This table covers 13 crystals that contain germanium. For each crystal it gives density and mean nearest-neighbour distance. The values come from rev-vdW-DF2 calculations run in VASP 6.6.1.

```
crystal        structure  density (g/cm³)  mean nearest-neighbour distance (Å)
GaGe2BiTe5           R3m             6.65                               2.9124
ScGaGeTe4            R3m             5.87                               2.8254
HgGeSe              P3m1             7.59                               2.7806
Ge2Sn6Te2Se5S         Pm             5.84                               2.7309
GeTe3S                Cm             5.59                               2.7228
GePb2C             P-6m2             7.90                               2.6380
MnGeSeS               Pm             5.00                               2.5699
Al2Ge2S5           P-3m1             3.49                               2.5159
Ta4Ge3Sn2C3         P3m1             9.17                               2.3053
GeC              WC type             6.23                               2.2481
Si6Ge3Pb2C5         P3m1             5.61                               2.1117
Si5GeSnC5           P3m1             4.17                               1.9701
Mn2GePbO6           P4mm             6.82                               1.9303
```

Of all crystals in the table, GaGe2BiTe5 has the largest mean nearest-neighbour distance, with 2.9124 Å. Mn2GePbO6 has the smallest, with 1.9303 Å. Knowing the mean nearest-neighbour distance of a crystal in this table says little about its density.